Each row gives bulk modulus, shear modulus and mean nearest-neighbour distance for one of 11 crystals that contain aluminium. The numbers were calculated with PET-OMat-S, using UPET 0.3.1.

```
crystal	bulk modulus (GPa)	shear modulus (GPa)	mean nearest-neighbour distance (Å)
TiAl2CoNi2 (Amm2)	157.1	73.3	2.444
TiAlAs (Fdd2)	108.7	72.8	2.645
Al3GaFeNi3 (P4mm)	159.6	69.3	2.487
Ti3Al2Mo3 (R32)	149.3	61.7	2.578
Al4CoNi2Rh (Imma)	165.5	55.8	2.509
Li2VAlO4 (Pmmn)	113.0	55.4	1.884
Al4NiCu2Pt (Pmmm)	140.2	44.0	2.571
Al2GaAs3 (Imm2)	64.2	39.8	2.483
AlGa2In2As2P3 (Cm)	62.6	36.2	2.445
AlGa3SbAs3 (R3m)	55.8	35.9	2.525
Al3In9S14 (Pm)	31.9	15.3	2.518
```

The largest mean nearest-neighbour distance in the table belongs to TiAlAs, at 2.645 Å. The smallest belongs to Li2VAlO4, at 1.884 Å. We see no clear pattern between bulk modulus and mean nearest-neighbour distance in this set.